The table below lists the density and mean nearest-neighbour distance of 6 crystals that contain tin, calculated with PBEsol+D3(BJ) in SIESTA. It should be kept in mind that the mean atomic mass follows from the formula and is therefore not an outcome of the calculations.

```
crystal,structure,density (g/cm³),mean atomic mass (u),mean nearest-neighbour distance (Å)
SnSe2,CdI2 type,6.3,92.22,2.7313
SnS2,P6_3mc,4.7,60.94,2.5862
MgSnO2,P2_1/m,4.7,43.75,2.0451
Sn3N4,P6_3/m,5.9,58.88,2.0392
GeSn3O8,Immm,6.6,46.40,1.9815
Si3Sn3N8,Pm,5.0,39.46,1.8251
```

A tendency can be observed for the mean atomic mass to be higher in crystals whose mean nearest-neighbour distance is larger, though not without exceptions. Compared with Sn3N4, MgSnO2 has the larger mean nearest-neighbour distance (2.0451 Å against 2.0392 Å) and nevertheless the lower mean atomic mass (43.75 u against 58.88 u), contrary to the tendency. Among these crystals, the mean nearest-neighbour distance is largest for SnSe2 (2.7313 Å) and smallest for Si3Sn3N8 (1.8251 Å).